### Volume per atom and band gap for crystals of space group P-4m2

These are my vdW-DF-cx results from SIESTA for 8 crystals of space group P-4m2, listing the volume per atom and band gap of each.

| crystal | volume per atom (Å³) | band gap (eV) |
|---|---|---|
| HfTi3O8 | 10.08 | 2.33 |
| ZrHfO4 | 11.13 | 4.16 |
| Zr3HfO8 | 11.17 | 4.01 |
| TiSiC2 | 11.84 | 0.31 |
| HfSiC2 | 13.13 | 0.00 |
| Si3Ge | 21.30 | 0.35 |
| Al2SbAs | 26.49 | 0.76 |
| GaTlSb2 | 33.61 | 0.00 |

The band gap and the volume per atom run against each other fairly well: a larger band gap mostly means a smaller volume per atom, with some exceptions. I'd point to Al2SbAs and TiSiC2 as one exception. The band gap is 0.76 eV for Al2SbAs and 0.31 eV for TiSiC2, while the volume per atom is 26.49 Å³ for Al2SbAs and 11.84 Å³ for TiSiC2, so the volume per atom of Al2SbAs is larger despite its larger band gap. Averaged over the 3 crystals that contain oxygen, the band gap is 3.50 eV. For the rest it is 0.28 eV.